A table of sheets that contain oxygen with their ionisation energy, band gap, electron affinity and mean nearest-neighbour distance

In this exercise we examine 9 sheets that contain oxygen. The table reports their ionisation energy, band gap, electron affinity and mean nearest-neighbour distance, each calculated with r2SCAN+rVV10 as implemented in VASP.

```
crystal          form  ionisation energy (eV)  band gap (eV)  electron affinity (eV)  mean nearest-neighbour distance (Å)
K2O      single layer                   1.704            0.7                   1.052                                2.621
Cs2O     single layer                   1.805            0.9                   0.922                                2.839
SnPbO2       2 layers                   4.411            1.6                   2.839                                2.231
GeO          5 layers                   5.045            1.2                   3.874                                2.055
HfSnO3   single layer                   5.857            3.9                   1.909                                2.088
CrClO    single layer                   6.469            1.5                   4.922                                2.092
PdN2O6       2 layers                   7.276            1.9                   5.410                                1.335
B2O3         4 layers                   7.515            5.5                   1.994                                1.367
SnO2     single layer                   8.800            3.4                   5.359                                2.090
```

The largest mean nearest-neighbour distance in the table belongs to Cs2O (2.839 Å), the smallest to PdN2O6 (1.335 Å). On the whole, crystals with a larger mean nearest-neighbour distance have a lower ionisation energy. Consider, as a counterexample, CrClO and GeO. The mean nearest-neighbour distance is 2.092 Å for CrClO and 2.055 Å for GeO, whereas the ionisation energy is 6.469 eV and 5.045 eV, so the ionisation energy of CrClO is higher despite its larger mean nearest-neighbour distance. A further exception should be recorded. Of SnO2 and PdN2O6, it is SnO2 that has the larger mean nearest-neighbour distance (2.090 Å, compared with 1.335 Å for PdN2O6). Nevertheless, its ionisation energy is higher, with 8.800 eV for SnO2 and 7.276 eV for PdN2O6. For GeO and SnO2, the mean nearest-neighbour distances are nearly equal (2.055 Å, 2.090 Å), whereas the ionisation energies, 5.045 eV and 8.800 eV, differ markedly.